Below are 7 magnesium vacancies, each with its defect formation energy, outward shift of the neighbours and maximum shift of a host atom as calculated with PBE in Quantum ESPRESSO 7.5.

| crystal | crystal structure | defect | defect formation energy (eV) | mean outward shift of neighbours (Å) | max. shift of a host atom (Å) |
|---|---|---|---|---|---|
| Sr3Mg2Zr3 | P-4m2 | Mg vacancy (8-fold site), cell of 31 atoms | 1.197 | −0.1 | 0.78 |
| MgRh | CsCl type | Mg vacancy, cell of 31 atoms | 3.441 | −0.1 | 0.11 |
| MgHgS2 | R3m | Mg vacancy, cell of 27 atoms | 5.385 | 0.0 | 0.15 |
| Mg3ZnO4 | Pm-3m | Mg vacancy, cell of 31 atoms | 7.274 | 0.1 | 0.13 |
| MgZn3O4 | Pm | Mg vacancy, cell of 31 atoms | 7.926 | 0.2 | 0.38 |
| MgZnO2 | Pmn2_1 | Mg vacancy, +0.8% biaxial strain in the (001) plane, cell of 31 atoms | 8.081 | 0.3 | 0.45 |
| MgCu2O4 | I4_1/a | Mg vacancy, cell of 27 atoms | 8.383 | 0.1 | 0.21 |

- The defect formation energy ranges from 1.197 eV for the Mg vacancy in Sr3Mg2Zr3 up to 8.383 eV for the Mg vacancy in MgCu2O4.
- Crystals with a larger outward shift of the neighbours mostly have a higher defect formation energy too.
- Compare the Mg vacancy in MgZn3O4 and the Mg vacancy in MgCu2O4. The outward shift of the neighbours of the Mg vacancy in MgZn3O4 is larger, 0.2 Å against 0.1 Å, but its defect formation energy is lower: 7.926 eV against 8.383 eV.
- Of the crystals here, 4 contain oxygen. The defect formation energy averages 7.916 eV among them and 3.341 eV among the rest.

The defects are neutral, and their energies are for atoms exchanged with the pure elements.